Computed density, volume per atom and band gap for crystals of space group Cmmm

For 6 crystals of space group Cmmm we calculated the density, volume per atom and band gap with revPBE, using SIESTA 5.4.2. The results are collected in the table below.

\begin{tabular}{lrrr}
\hline
crystal & density (g/cm³) & volume per atom (Å³) & band gap (eV) \\
\hline
Al8Cu6IrRu & 6.753 & 13.685 & 0.00 \\
TiMo & 7.331 & 16.289 & 0.00 \\
Ti3WO8 & 5.666 & 11.123 & 0.00 \\
HfGeO4 & 7.492 & 11.640 & 1.22 \\
HfSiO4 & 7.106 & 10.538 & 1.75 \\
HfSnO4 & 7.662 & 13.047 & 1.83 \\
\hline
\end{tabular}

The band gap and the density broadly increase together across the table. The comparison of HfSiO4 with TiMo runs counter to this trend. Although HfSiO4 has the larger band gap of the two (1.75 eV against 0.00 eV), its density is lower (7.106 g/cm³ against 7.331 g/cm³).